Crystals of space group Cm, mean nearest-neighbour distance, density and formation energy

Below are mean nearest-neighbour distance, density and formation energy of 12 crystals of space group Cm, calculated with PBEsol using VASP 6.6.1. The mean atomic mass column is taken from the formula, not calculated.

\begin{tabular}{lrrrr}
\hline
crystal & mean atomic mass (u) & mean nearest-neighbour distance (Å) & density (g/cm³) & formation energy (eV/atom) \\
\hline
Si3Ge2SnC2 & 47 & 2.07 & 4.9 & 0.2874 \\
FeCo5 & 58 & 2.43 & 9.3 & 0.0271 \\
Mn2CuSbSe4 & 76 & 2.44 & 5.5 & -0.1903 \\
VW2Si3 & 84 & 2.47 & 10.0 & -0.3129 \\
MgZnHg6Se2S6 & 103 & 2.47 & 6.8 & -0.3817 \\
ScGa2In3N6 & 51 & 2.02 & 6.1 & -0.4560 \\
Al3Ga3AsP5 & 43 & 2.37 & 3.5 & -0.4642 \\
Al3Ga4As3N4 & 46 & 2.04 & 5.0 & -0.4845 \\
Sc4InBN6 & 32 & 1.96 & 4.8 & -1.2163 \\
YSc3GaInN6 & 41 & 2.19 & 5.8 & -1.2933 \\
MgTaVO6 & 39 & 1.82 & 5.6 & -2.6846 \\
La3LuO6 & 69 & 2.30 & 7.5 & -3.5058 \\
\hline
\end{tabular}

Where the density is higher, the mean atomic mass is mostly higher as well. An exception: ScGa2In3N6 has a higher density than Mn2CuSbSe4 (6.1 g/cm³, 5.5 g/cm³), and still its mean atomic mass is lower (51 u, 76 u). Although the atoms of Mn2CuSbSe4 are heavier, each takes up 23.250 Å³ compared with 13.860 Å³ in ScGa2In3N6. Density is mean atomic mass divided by volume per atom, so Mn2CuSbSe4 ends up the less dense of the two. YSc3GaInN6 is likewise an exception. Compared with Si3Ge2SnC2, it has the higher density (5.8 g/cm³ against 4.9 g/cm³), while its mean atomic mass (41 u) is lower than that of Si3Ge2SnC2 (47 u). More room per atom explains it: 15.901 Å³ for Si3Ge2SnC2 against 11.754 Å³ for YSc3GaInN6. As density is mean atomic mass divided by volume per atom, this outweighs the heavier atoms of Si3Ge2SnC2. Mean density: 5.1 g/cm³ for the 4 crystals that contain gallium, 6.8 g/cm³ for the others. VW2Si3 tops the table in density with 10.0 g/cm³, while Al3Ga3AsP5 sits at the bottom with 3.5 g/cm³. The density of Mn2CuSbSe4 and MgTaVO6 is nearly the same, 5.5 g/cm³ vs 5.6 g/cm³, while the mean atomic mass is 76 u vs 39 u.